# Volume per atom and formation energy of crystals that contain magnesium

Using MACE-MPA-0 as implemented in MACE, we obtain the volume per atom and formation energy of 10 crystals that contain magnesium, shown in the table.

```
crystal,volume per atom (Å³),formation energy (eV/atom)
DyMg2 (P6_3/mmc),26.357,0.04
Mg6CoNi2 (P2),17.312,-0.09
MgHg2SeS2 (P3m1),27.140,-0.53
MgCuPCl (I-4m2),19.117,-0.57
Mg5HgTe6 (P3m1),35.025,-0.78
MgSnO2 (P-6m2),15.482,-1.63
Mg2SnO3 (P-3m1),11.659,-2.11
MgTiCu2O4 (C2/m),11.668,-2.12
MgO (Pm-3n),14.880,-2.70
MgTi2O5 (Cmc2_1),11.718,-3.14
```

In most cases, the crystal with the larger volume per atom also has the higher formation energy. Mg5HgTe6 departs from this trend: its volume per atom is larger than that of Mg6CoNi2 (35.025 Å³ against 17.312 Å³), yet its formation energy is lower (-0.78 eV/atom against -0.09 eV/atom). Of all crystals listed, DyMg2 shows the highest formation energy, at 0.04 eV/atom, while MgTi2O5 shows the lowest, at -3.14 eV/atom. For the 5 crystals that contain oxygen, we find a mean formation energy of -2.34 eV/atom. The remaining crystals average -0.39 eV/atom.